**Computed formation energy, lattice parameter b, mean nearest-neighbour distance and maximum zone-centre phonon frequency without LO shift across crystals of space group Immm that contain sulfur**

In this experiment the formation energy, lattice parameter b, mean nearest-neighbour distance and maximum zone-centre phonon frequency without LO shift of 8 crystals of space group Immm that contain sulfur were computed with PET-MAD-S 1.6, and UPET was used for all runs. The table collects the results.

```json
[
  {"crystal": "Ge3Se2S", "formation energy (eV/atom)": -0.144, "b (Å)": 5.573, "mean nearest-neighbour distance (Å)": 2.76, "max. phonon at Γ, no LO shift (cm⁻¹)": 173.64},
  {"crystal": "Ge7Se5S2", "formation energy (eV/atom)": -0.143, "b (Å)": 5.582, "mean nearest-neighbour distance (Å)": 2.76, "max. phonon at Γ, no LO shift (cm⁻¹)": 228.97},
  {"crystal": "Cd5Se4S", "formation energy (eV/atom)": -0.674, "b (Å)": 5.638, "mean nearest-neighbour distance (Å)": 2.79, "max. phonon at Γ, no LO shift (cm⁻¹)": 216.50},
  {"crystal": "MgPb2SeS2", "formation energy (eV/atom)": -0.949, "b (Å)": 5.857, "mean nearest-neighbour distance (Å)": 2.81, "max. phonon at Γ, no LO shift (cm⁻¹)": 218.08},
  {"crystal": "SnPb2S3", "formation energy (eV/atom)": -0.609, "b (Å)": 5.935, "mean nearest-neighbour distance (Å)": 2.95, "max. phonon at Γ, no LO shift (cm⁻¹)": 207.43},
  {"crystal": "Sn3Se2S", "formation energy (eV/atom)": -0.415, "b (Å)": 5.969, "mean nearest-neighbour distance (Å)": 2.96, "max. phonon at Γ, no LO shift (cm⁻¹)": 162.45},
  {"crystal": "Pb3SeS2", "formation energy (eV/atom)": -0.695, "b (Å)": 6.052, "mean nearest-neighbour distance (Å)": 2.99, "max. phonon at Γ, no LO shift (cm⁻¹)": 200.31},
  {"crystal": "Pb5Se4S", "formation energy (eV/atom)": -0.686, "b (Å)": 6.147, "mean nearest-neighbour distance (Å)": 3.05, "max. phonon at Γ, no LO shift (cm⁻¹)": 183.25}
]
```

As a rule, where the lattice parameter b is larger, the mean nearest-neighbour distance is larger too. A mean lattice parameter b of 5.998 Å is found for the 4 crystals that contain lead, compared with 5.691 Å for all others.